We look at 11 crystals of four elements in this table. The band gap, net spin moment per atom and mean nearest-neighbour distance were calculated with PBE, using Quantum ESPRESSO.

| crystal | structure | band gap (eV) | net moment per atom (μB) | mean nearest-neighbour distance (Å) |
|---|---|---|---|---|
| MnCo9PdPt | P3m1 | 0.000 | 1.64 | 2.5415 |
| MnFe2Ni7Pt2 | Pmmm | 0.000 | 1.22 | 2.5401 |
| ScMn5Sn2C2 | I4/mmm | 0.000 | 1.54 | 2.2279 |
| Cs2LiOs2O6 | R-3 | 0.000 | 0.05 | 2.1756 |
| KLaRu2O6 | P4/mmm | 0.000 | 0.11 | 2.1179 |
| La2VMnO6 | Fm-3m | 0.000 | 0.58 | 2.1026 |
| KLaCrO4 | I4mm | 0.000 | 0.29 | 2.0958 |
| Na2LiOs2O6 | R-3 | 0.000 | 0.07 | 2.0704 |
| Sr2FeNiO6 | P4/mmm | 0.000 | 0.44 | 2.0606 |
| Sc2TiBiO6 | R3 | 0.174 | 0.10 | 2.0557 |
| MnFeS2O8 | C2/m | 0.352 | 0.75 | 1.5888 |

In most cases a larger mean nearest-neighbour distance goes with a smaller band gap. The mean nearest-neighbour distance of Sr2FeNiO6 is 2.0606 Å, that of Sc2TiBiO6 is 2.0557 Å. These are close. Yet the band gap is 0.000 eV for Sr2FeNiO6 and 0.174 eV for Sc2TiBiO6. The mean nearest-neighbour distance spans a range from 1.5888 Å for MnFeS2O8 to 2.5415 Å for MnCo9PdPt.